This entry gives elastic constant C11, shear modulus, Debye temperature and mean nearest-neighbour distance for 9 crystals that contain aluminium. The values come from PBEsol calculations in VASP 6.6.1.

| crystal | structure | C11 (GPa) | shear modulus (GPa) | elastic Debye temperature (K) | mean nearest-neighbour distance (Å) |
|---|---|---|---|---|---|
| Sc3Al3InN7 | I4mm | 429.8 | 152 | 840.89 | 2.0462 |
| Al2Te3 | R-3c | 98.3 | 26 | 244.50 | 2.7516 |
| La3AlP | Pm-3m | 138.5 | 29 | 253.00 | 2.9814 |
| La3AlC | Pm-3m | 108.5 | 35 | 274.36 | 2.7786 |
| AlGa4AsP4 | R3m | 157.6 | 50 | 421.01 | 2.3647 |
| AlFe | CsCl type | 281.1 | 110 | 628.91 | 2.4647 |
| Al3InP4 | P-4m2 | 146.5 | 42 | 438.64 | 2.3931 |
| Ta3AlC | Pm-3m | 254.4 | 16 | 154.40 | 2.3028 |
| Al3GaSbAs3 | R3m | 119.4 | 37 | 336.58 | 2.4938 |

The mean nearest-neighbour distance mostly runs against the elastic constant C11. A higher elastic constant C11 tends to mean a smaller mean nearest-neighbour distance. La3AlP goes against this: its elastic constant C11 is higher than that of Al2Te3 (138.5 GPa against 98.3 GPa), yet its mean nearest-neighbour distance is larger (2.9814 Å against 2.7516 Å). The largest mean nearest-neighbour distance is that of La3AlP, at 2.9814 Å. The smallest mean nearest-neighbour distance is that of Sc3Al3InN7, at 2.0462 Å.